**Calculated density and mean nearest-neighbour distance of crystals of three elements**

The following table presents calculated values of the density and mean nearest-neighbour distance for 19 crystals of three elements. The calculations were performed in VASP with rVV10. Whereas the other quantities were calculated, the mean atomic mass is fixed by the chemical formula.

```
crystal    structure  density (g/cm³)  mean atomic mass (u)  mean nearest-neighbour distance (Å)
Bi2Te2Se        R-3m            7.302                150.43                               3.1177
GeSnSe2       Pmc2_1            5.370                 87.32                               2.6683
HfSeS          P-3m1            6.615                 96.51                               2.6374
Bi8Se3S         P3m1            8.356                161.73                               3.0617
Ta2Al3Co        R-3m            9.309                 83.63                               2.6170
W4TeSe7           Cm            8.823                117.98                               2.5953
Bi2TeSe2        R-3m            7.286                140.70                               3.0094
WMoSe4         P-6m2            7.677                 99.28                               2.5769
HfGeN2          R-3m            8.758                 69.78                               2.3022
GaBAs2         P-6m2            4.018                 57.59                               2.2120
FeBN2          P-6m2            3.503                 23.67                               1.6384
W4Te5S3           Cm            8.536                122.46                               2.5776
MgHfO3        I4/mcm            6.643                 50.16                               2.1154
Pb2SeO         P-4m2            8.436                127.34                               2.7831
CdSn3O4         P4mm            5.938                 66.57                               2.2552
Mg2Al2Se5      P-3m1            3.814                 55.27                               2.4972
MgZrO3        I4/mcm            4.231                 32.71                               2.1309
CdSnO2        P4/nmm            6.383                 65.78                               2.2620
Re3WO12         Pmm2            7.669                 58.40                               1.8328
```

The mean atomic mass and the mean nearest-neighbour distance tend to increase together: crystals with a higher mean atomic mass mostly show a larger mean nearest-neighbour distance. W4Te5S3 departs from this tendency: its mean atomic mass is higher than that of GeSnSe2 (122.46 u against 87.32 u), yet its mean nearest-neighbour distance is smaller (2.5776 Å against 2.6683 Å).

A further exception is found for WMoSe4 and Ta2Al3Co. Although WMoSe4 has the higher mean atomic mass (99.28 u against 83.63 u), its mean nearest-neighbour distance of 2.5769 Å is smaller than that of Ta2Al3Co, which is 2.6170 Å. The mean nearest-neighbour distance ranges from 1.6384 Å for FeBN2 to 3.1177 Å for Bi2Te2Se.